# Volume per atom and density for crystals of three elements

Calculated values (PET-OMat-S, UPET) of the volume per atom and density are tabulated for 9 crystals of three elements. Mean atomic masses are taken from the formulas, not from the calculations.

| crystal | structure | mean atomic mass (u) | volume per atom (Å³) | density (g/cm³) |
|---|---|---|---|---|
| Ti3VSi4 | Pmmm | 38.36 | 14.235 | 4.5 |
| Pb2SeS | Pmmm | 131.36 | 28.565 | 7.6 |
| Li6Hf2O7 | C2/c | 34.04 | 10.392 | 5.4 |
| Ti3Se2O4 | C2 | 40.62 | 25.436 | 2.7 |
| LaSbTe | P4/nmm | 129.42 | 31.436 | 6.8 |
| AlMo4S8 | F-43m | 51.33 | 18.084 | 4.7 |
| TaNb2Si6 | C222 | 59.47 | 14.763 | 6.7 |
| Pb2TeS | P-4m2 | 143.51 | 42.151 | 5.7 |
| K2PtSi2 | P-3m1 | 65.89 | 38.047 | 2.9 |

- Of all entries, the volume per atom is largest for Pb2TeS, at 42.151 Å³, and smallest for Li6Hf2O7, at 10.392 Å³.
- Where the volume per atom is larger, the mean atomic mass is mostly higher too.
- An exception is Ti3Se2O4: its volume per atom is larger than that of TaNb2Si6 (25.436 Å³ against 14.763 Å³), yet its mean atomic mass is lower (40.62 u against 59.47 u).
- A further exception is found for K2PtSi2 and Pb2SeS: K2PtSi2 has the larger volume per atom (38.047 Å³ against 28.565 Å³), yet its mean atomic mass is lower than that of Pb2SeS (65.89 u against 131.36 u).